This table lists 16 films that contain mercury. For each one it gives the band gap and mean nearest-neighbour distance. All values were calculated with PBE in GPAW 26.7.0.

```
crystal         crystal structure                     film  band gap (eV)  mean nearest-neighbour distance (Å)
SrHg(110)                       –   8 Å, Sr at the surface            0.0                                 3.43
SrLu2Hg3(110)                   –   8 Å, Lu at the surface            0.0                                 3.25
Mg4Hg2Sn3(111)                  –  12 Å, Hg at the surface            0.0                                 2.88
InHg(11-20)                  R-3m                    5.6 Å            0.0                                 3.10
NaHg(001)                       –   8 Å, Hg at the surface            0.0                                 3.14
Mn2GaHg(101)                    –   9 Å, Hg at the surface            0.0                                 2.64
CdHg(010)                       –  11 Å, Cd at the surface            0.0                                 3.19
Hg2SeS(10-10)              P6_3mc                   11.3 Å            0.3                                 2.56
Hg3TeS2(110)                    –    7 Å, S at the surface            0.4                                 2.66
HgTe(110)             zinc blende                    7.1 Å            0.7                                 2.82
ZnHg2Te3(010)                Imm2                    6.9 Å            1.0                                 2.73
HgSe(10-10)                P3_221                    8.7 Å            1.1                                 2.52
CdHgS2(11-20)                 R3m                    8.4 Å            1.2                                 2.51
CdHgTeS(11-20)                R3m                    6.7 Å            1.2                                 2.61
Cu2HgI4(101)                I-42m                    5.6 Å            1.3                                 2.59
ZnHgS2(11-20)                 R3m                    4.0 Å            1.9                                 2.34
```

Put the band gap next to the mean nearest-neighbour distance. Mostly, when one goes up, the other goes down. The trend isn't perfect. Compare HgTe(110) with Mn2GaHg(101). Band gap: 0.7 eV and 0.0 eV. Mean nearest-neighbour distance: 2.82 Å and 2.64 Å. So HgTe(110) has the larger band gap, but its mean nearest-neighbour distance is larger. Which crystal has the largest mean nearest-neighbour distance? That's SrHg(110), at 3.43 Å. The smallest belongs to ZnHgS2(11-20), at 2.34 Å.